Table of ionisation energy, minimum direct gap and electron affinity for films that contain oxygen

Listed here are 8 films that contain oxygen with their ionisation energy, minimum direct gap and electron affinity. These are calculated values, obtained with LAK in VASP 6.6.1, not measurements. All structures were first relaxed with r2SCAN. Only then were the listed properties calculated, with a different method.

```
crystal,crystal structure,film,ionisation energy (eV),minimum direct gap (eV),electron affinity (eV)
GeO2(100),rutile,8.9 Å,8.9,3.2,5.78
SiO2(0001),P3_221,7.3 Å,8.8,4.4,4.48
TiO2(110),I4_1/amd,5.3 Å,7.6,3.4,4.25
Nb2O5(110),C2/m,11.0 Å,7.0,2.9,4.14
Ba2YNbO6(110),Fm-3m,12.0 Å,5.5,2.7,2.78
ZrO2(100),P4_2/nmc,10.8 Å,6.2,4.1,2.11
LuOF(0001),R-3m,18.6 Å,6.9,5.3,1.94
BaO2(001),I4/mmm,6.8 Å,4.7,3.1,1.59
```

The electron affinity ranges from 1.59 eV for BaO2(001) to 5.78 eV for GeO2(100). The ionisation energy and the electron affinity tend to go together here. Where the ionisation energy is higher, the electron affinity is mostly larger as well. LuOF(0001) and Ba2YNbO6(110) show an exception. The ionisation energy is higher for LuOF(0001) (6.9 eV, against 5.5 eV for Ba2YNbO6(110)), yet the electron affinity of LuOF(0001) is smaller: 1.94 eV against 2.78 eV. Although the ionisation energy of Nb2O5(110) (7.0 eV) is close to that of LuOF(0001) (6.9 eV), their electron affinities are well apart, at 4.14 eV and 1.94 eV.